## Calculated volume per atom and formation energy of crystals that contain tin

This exercise uses calculated data for 11 crystals that contain tin. The table gives volume per atom and formation energy, obtained with PET-OMAD-S in UPET 0.3.1. The calculations do not produce the mean atomic mass. That value is fixed by the composition of each crystal.

```
crystal               volume per atom (Å³)  mean atomic mass (u)  formation energy (eV/atom)
Cs4SnTe3S (R3m)                      45.54                118.36                     -0.8623
Ge2Sn (P3m1)                         26.64                 87.99                      0.0630
SnPb2SeS2 (I4/mmm)                   25.87                112.70                     -0.5137
Hg3Sn (C2/m)                         24.69                180.12                     -0.0057
PbSnS2 (P4/mmm)                      24.69                 97.51                     -0.5029
Si2Sn (I-4m2)                        24.37                 58.29                      0.1297
Sc2In2GeSnSe8 (C222)                 24.24                 81.62                     -0.7822
Si11Sn (Pmm2)                        21.02                 35.64                      0.0409
InAg5SnSb (Pmm2)                     19.52                111.83                      0.0283
Ge4SnC3 (P3m1)                       15.54                 55.66                      0.6341
Ge2SnC2 (R3m)                        15.35                 57.60                      0.8169
```

There is a general trend between the mean atomic mass and the formation energy. It is not strict, but a higher mean atomic mass mostly means a lower formation energy. An example against the trend is Hg3Sn compared with Sc2In2GeSnSe8. With 180.12 u against 81.62 u, Hg3Sn has the higher mean atomic mass. Its formation energy, however, is higher: -0.0057 eV/atom against -0.7822 eV/atom. We now average the formation energy over two groups. For the 3 crystals that contain sulfur, the mean is -0.6263 eV/atom. For all others it is 0.1156 eV/atom.